Table of density, Poisson's ratio and formation energy for crystals that contain selenium

These are calculated values, not measured ones: density, Poisson's ratio and formation energy for 14 crystals that contain selenium, computed with MACE-MPA-0+D3(BJ) using MACE.

| crystal | structure | density (g/cm³) | Poisson's ratio | formation energy (eV/atom) |
|---|---|---|---|---|
| Hg7Te5SeS | Cm | 7.713 | 0.363 | -0.115 |
| In2SeS | P-1 | 5.673 | 0.312 | -0.554 |
| In4Te2SeS | P3m1 | 5.338 | 0.296 | -0.381 |
| Ga3InTe2SeS | Cm | 5.139 | 0.280 | -0.421 |
| In2TeSe | Pmn2_1 | 5.565 | 0.278 | -0.383 |
| PtSnSe2S2 | Pm | 6.803 | 0.278 | -0.439 |
| W3MoTe4Se4 | Cm | 9.027 | 0.267 | -0.362 |
| Ga5In3TeSe7 | Cm | 5.205 | 0.266 | -0.520 |
| Sn4Se3S5 | Cm | 5.157 | 0.234 | -0.496 |
| W2MoSe3S3 | Cm | 7.730 | 0.228 | -0.792 |
| WSeS | Cm | 8.583 | 0.224 | -0.761 |
| W3SeS5 | Cm | 7.999 | 0.222 | -0.888 |
| ScSiSe3 | R-3 | 4.393 | 0.220 | -1.108 |
| WSeS | P6_3mc | 8.388 | 0.212 | -0.757 |

Hg7Te5SeS has the highest Poisson's ratio in the table at 0.363, and WSeS (P6_3mc) the lowest Poisson's ratio at 0.212. There is a tendency for the Poisson's ratio to be higher where the formation energy is higher.

Compare W3MoTe4Se4 with In2SeS: at -0.362 eV/atom against -0.554 eV/atom, the formation energy of W3MoTe4Se4 is higher, while its Poisson's ratio of 0.267 is lower than the 0.312 of In2SeS. Averaged over the 6 entries that contain tellurium, the Poisson's ratio is 0.292. The remaining crystals average 0.241.